## Maximum shift of a host atom, outward shift of the neighbours and defect formation energy in a set of point defects in crystals that contain germanium

Here we look at 8 point defects in crystals that contain germanium. Their maximum shift of a host atom, outward shift of the neighbours and defect formation energy were calculated with MACE-MPA-0 in MACE and are given in the table.

```
crystal      crystal structure                                                                         defect  max. shift of a host atom (Å)  mean outward shift of neighbours (Å)  defect formation energy (eV)
MgGeN2                    P3m1  Ge-on-Mg antisite, +1.6% biaxial strain in the (0001) plane, cell of 36 atoms                           0.21                                -0.159                           1.0
CaGa2GeTe               P6_3mc                                            Ga-on-Te antisite, cell of 30 atoms                           0.36                                -0.354                           1.1
Ni7IrSi6Ge2                 Pm              Si-on-Ge antisite (next to 1 Ir, 5 Ni and 2 Si), cell of 32 atoms                           0.08                                -0.046                          -0.5
In2SiGeO7                   Cm                                      O vacancy (site 4 of 5), cell of 32 atoms                           0.22                                 0.029                           5.2
ZnGeSeC             I2_12_12_1                                             Se-on-C antisite, cell of 32 atoms                           0.46                                 0.399                          -1.5
Ge2Sn                     P3m1                              Ge-on-Sn antisite (site 3 of 4), cell of 36 atoms                           0.16                                -0.143                          -0.3
MgGeO3                    C2/m                                                   Mg vacancy, cell of 29 atoms                           0.21                                 0.138                           9.0
Si2Ge3Sn                    Cm                              Ge-on-Si antisite (site 3 of 4), cell of 36 atoms                           0.06                                 0.051                          -0.1
```

Knowing the outward shift of the neighbours of a crystal here tells us little about its defect formation energy. The outward shift of the neighbours spans from -0.354 Å for the Ga-on-Te antisite in CaGa2GeTe to 0.399 Å for the Se-on-C antisite in ZnGeSeC.

Throughout, the defects carry no charge, and the atoms added or removed are exchanged with the pure elements.